# Results for crystals of the Cu3Au type: longitudinal speed of sound and lattice parameter a

In the table below are the longitudinal speed of sound and lattice parameter a of 9 crystals of the Cu3Au type. These values were not taken from elsewhere but calculated by us with PET-MAD-S 1.6 in UPET.

```
crystal  longitudinal speed of sound (km/s)  a (Å)
CuIr3                                  4.62  3.807
Cu3Au                                  4.00  3.744
YIn3                                   3.49  4.613
ZrCd3                                  3.44  4.383
Ag3Au                                  3.30  4.128
NaSn3                                  3.21  4.707
LaSn3                                  3.16  4.772
SrBi3                                  2.51  5.047
NaPb3                                  2.32  4.897
```

The table suggests that a higher longitudinal speed of sound goes, more often than not, with a smaller lattice parameter a. Against this trend, YIn3 combines a higher longitudinal speed of sound than Ag3Au (3.49 km/s versus 3.30 km/s) with a lattice parameter a that is larger (4.613 Å versus 4.128 Å). The highest longitudinal speed of sound in the table belongs to CuIr3 (4.62 km/s), and the lowest to NaPb3 (2.32 km/s).